### Calculation of substitution energy, change in volume per atom, maximum gap near the Fermi level and distance to the site's neighbours for point defects in crystals that contain indium

The table lists the substitution energy, change in volume per atom, maximum gap near the Fermi level and distance to the site's neighbours of 13 point defects in crystals that contain indium, as calculated at the PBEsol level with Quantum ESPRESSO.

```
crystal     crystal structure                                                              defect  substitution energy (eV)  change in volume (%)  max. gap near the Fermi level (eV)  mean distance to neighbours (Å)
Al3InO6                    R3                                          Pb-doped, cell of 40 atoms                      8.01                   5.3                                1.79                           2.2469
ScInN2                 P4/mmm                                          Pb-doped, cell of 32 atoms                      6.57                   2.6                                0.44                           2.4369
MgAlInO4                  R3m                                          Sn-doped, cell of 28 atoms                      5.16                   4.8                                1.89                           2.0638
Al2Ga3InN6               P3m1                                          Hg-doped, cell of 48 atoms                      4.67                   1.5                                0.95                           2.2003
ZnIn4CdO8               F-43m                                           H-doped, cell of 28 atoms                      4.07                   1.7                                1.64                           2.3754
Sc3InN4                  R-3m                                           C-doped, cell of 32 atoms                      3.67                   0.7                                0.45                           2.2639
InF3                     R-3c                                          Pb-doped, cell of 32 atoms                      2.48                   2.4                                2.18                           2.2197
Al2InAs3                 P3m1  Sn-doped, −1% biaxial strain in the (0001) plane, cell of 24 atoms                      1.47                   1.3                                0.27                           2.6422
ScGa2InO6                  R3                                          Sn-doped, cell of 40 atoms                      1.38                   1.0                                2.58                           2.1433
AlGaIn2N4                 I-4                                          Sn-doped, cell of 32 atoms                      0.80                   0.8                                0.82                           2.1177
ScZnInO4                  R3m                                          Ga-doped, cell of 28 atoms                     -0.12                   0.8                                1.83                           1.9145
In2CdO4                spinel                                           F-doped, cell of 28 atoms                     -0.53                   1.8                                0.73                           2.3618
InAgO2                   R-3m                                          Mg-doped, cell of 28 atoms                     -2.43                   0.4                                0.27                           1.9239
```

The change in volume per atom ranges from 0.4 % for Mg-doped InAgO2 to 5.3 % for Pb-doped Al3InO6. A higher substitution energy is, in most cases, accompanied by a larger change in volume per atom. C-doped Sc3InN4 goes against this: its substitution energy is higher than that of F-doped In2CdO4 (3.67 eV against -0.53 eV), yet its change in volume per atom is smaller (0.7 % against 1.8 %).